The table below lists the effective electron mass and effective hole mass of 12 crystals that contain nitrogen, calculated with BLYP in SIESTA. The structures were not relaxed with the method used for these calculations. They come from an earlier relaxation with PBEsol. Unlike the other columns, the mean atomic mass comes from the formula alone, not from the calculations. These results say nothing about whether each crystal can be made, and some of them exist only on paper.

| crystal | structure | mean atomic mass (u) | electron mass (mₑ) | hole mass (mₑ) |
|---|---|---|---|---|
| AlB3P2N2 | R3m | 18.67 | 0.43 | 0.4 |
| GaAlN2 | P-4m2 | 31.18 | 0.26 | 0.6 |
| AlInBN3 | P3m1 | 32.44 | 0.29 | 0.6 |
| YSc3Ga3N7 | R3m | 37.93 | 0.40 | 0.6 |
| ScAlInN3 | P3m1 | 38.13 | 0.29 | 0.8 |
| AlB4As4N | R3m | 38.39 | 0.45 | 0.3 |
| Sc3Ga2InN6 | Cm | 39.43 | 0.46 | 0.6 |
| YSc3In3N7 | R3m | 47.59 | 0.50 | 0.4 |
| Hf3Si3N8 | R3 | 52.27 | 1.04 | 1.5 |
| Hf3Ge3N8 | R3 | 61.82 | 0.34 | 1.4 |
| ZrHfW2N4O4 | Cm | 63.12 | 0.66 | 1.9 |
| HfWN2O2 | C2/m | 70.39 | 0.68 | 1.8 |

Of all the crystals in the table, ZrHfW2N4O4 has the largest effective hole mass (1.9 mₑ) and AlB4As4N has the smallest effective hole mass (0.3 mₑ). In this set, a higher mean atomic mass generally comes with a larger effective hole mass, although the relation is not strict. The rule does not hold for every pair. Although AlB4As4N has the higher mean atomic mass (38.39 u, compared with 31.18 u for GaAlN2), its effective hole mass of 0.3 mₑ is smaller than the 0.6 mₑ of GaAlN2. Among the crystals that contain hafnium, 4 in number, the mean effective hole mass is 1.6 mₑ, against 0.5 mₑ among the others.